Crystals of three elements and their calculated volume per atom and density

For 15 crystals of three elements we calculated the volume per atom and density with PET-OMAD-S, using UPET, and the results are collected in the table below. The mean atomic mass listed in the table is taken from the formula rather than from the calculations.

| crystal | structure | volume per atom (Å³) | mean atomic mass (u) | density (g/cm³) |
|---|---|---|---|---|
| NaYS2 | R-3m | 22.1 | 44 | 3.31 |
| SrBe2N2 | I4/mcm | 11.6 | 27 | 3.81 |
| Al5InAs6 | Cm | 23.7 | 58 | 4.09 |
| Al3GaO6 | Cm | 9.8 | 25 | 4.20 |
| NaCdSb | P4/nmm | 27.0 | 86 | 5.28 |
| AlGa7Sb8 | P3m1 | 28.6 | 93 | 5.41 |
| Sc3InN4 | P2/c | 11.5 | 38 | 5.53 |
| La3ScO6 | R-3 | 16.2 | 56 | 5.72 |
| Al2CoCu | Cmme | 12.1 | 44 | 6.04 |
| NbInO2 | R-3m | 14.8 | 60 | 6.70 |
| TlSbSe2 | R-3m | 27.4 | 121 | 7.34 |
| BaBiO3 | C2/m | 16.4 | 79 | 7.98 |
| VGaFe2 | Heusler | 11.2 | 58 | 8.58 |
| PdPtTe2 | P2_1/m | 22.2 | 139 | 10.42 |
| GaPt5P | P4/mmm | 14.8 | 154 | 17.19 |

Across the table, the density ranges from 3.31 g/cm³ for NaYS2 to 17.19 g/cm³ for GaPt5P. As a rule, though not in every case, the crystals with a higher density are also those with a higher mean atomic mass. A counterexample is VGaFe2, whose density (8.58 g/cm³) is higher than that of AlGa7Sb8 (5.41 g/cm³) but whose mean atomic mass (58 u) is lower than the value for AlGa7Sb8 (93 u). The lower density of AlGa7Sb8 compared with VGaFe2 comes from its larger volume per atom, 28.6 Å³ against 11.2 Å³. Since density is mean atomic mass over volume per atom, this more than makes up for the heavier atoms of AlGa7Sb8.